## Calculated Debye temperature and band gap of crystals that contain oxygen

Each of the 6 crystals that contain oxygen in this table comes with its Debye temperature and band gap, as calculated with PBEsol in VASP.

| crystal | structure | elastic Debye temperature (K) | band gap (eV) |
|---|---|---|---|
| SrCaO2 | R-3m | 522 | 3.24 |
| YAlO3 | P3m1 | 401 | 2.85 |
| TiMoN2O2 | C2/m | 552 | 1.53 |
| MgZn2Cd3O6 | P31m | 288 | 0.27 |
| SrGeO3 | cubic perovskite | 666 | 0.18 |
| FeO | I4/mmm | 395 | 0.00 |

No crystal in the table exceeds the band gap of SrCaO2, at 3.24 eV, and none falls below that of FeO, at 0.00 eV. Whatever the band gap, the Debye temperature seems to go its own way in this table.